## Electron affinity, ionisation energy and band gap of films with (010) faces: calculated values

The table lists the electron affinity, ionisation energy and band gap of 20 films with (010) faces, calculated with r2SCAN in the unnamed code. Prior to these calculations, the structures were relaxed with PBEsol.

```
crystal           crystal structure    film  electron affinity (eV)  ionisation energy (eV)  band gap (eV)
SrCaCd4Sb4(010)                C2/m   7.0 Å                     3.5                   4.223          0.731
GeSnSb2Te5(010)                  Cm  12.2 Å                     4.0                   4.543          0.567
Ba2LaTaO6(010)                 C2/m   6.0 Å                     2.0                   4.696          2.728
AlIn2SbP2(010)                 Imm2  10.6 Å                     4.2                   4.826          0.619
GeSn4Te2S3(010)                 R3m   4.2 Å                     3.6                   4.953          1.327
Ga3InSb2AsP(010)                 Cm  10.5 Å                     4.1                   4.985          0.930
AlGaIn2As4(010)                  Cm  10.4 Å                     4.1                   5.245          1.106
GaInAsP(010)                     Cm  10.2 Å                     4.1                   5.298          1.169
AlGa4As4P(010)                   Cm   7.9 Å                     4.0                   5.370          1.321
Ga5InP6(010)                     Cm  11.7 Å                     4.3                   5.579          1.297
In4Te3O3(010)                    Cm   6.3 Å                     4.7                   5.678          0.968
SrTaNO2(010)                 Pmc2_1  23.0 Å                     3.9                   5.699          1.791
Na2MnCl4(010)                  Pbam  17.6 Å                     2.6                   5.711          3.101
Ga3AlN4(010)                     Cm   4.7 Å                     3.9                   5.751          1.874
Al3SbAsP(010)                    Cm   4.1 Å                     3.7                   5.799          2.106
SbPO4(010)                   P2_1/m   7.3 Å                     2.8                   7.175          4.413
NbAlO4(010)                    Pnc2   6.9 Å                     4.6                   7.883          3.236
HfTiO4(010)                      Pc   4.9 Å                     4.2                   8.086          3.877
SiO2(010)                    Pna2_1  10.6 Å                     4.0                   8.345          4.356
SnO2(010)                      Pbca  14.5 Å                     6.5                   8.495          1.996
```

The data showed a general tendency for the band gap to be larger where the ionisation energy was higher. The tendency did not hold for In4Te3O3(010) compared with Ba2LaTaO6(010): with a higher ionisation energy (5.678 eV against 4.696 eV), In4Te3O3(010) had a smaller band gap, 0.968 eV against 2.728 eV. A mean band gap of 2.921 eV was found for the 8 crystals that contain oxygen, and one of 1.346 eV for the rest.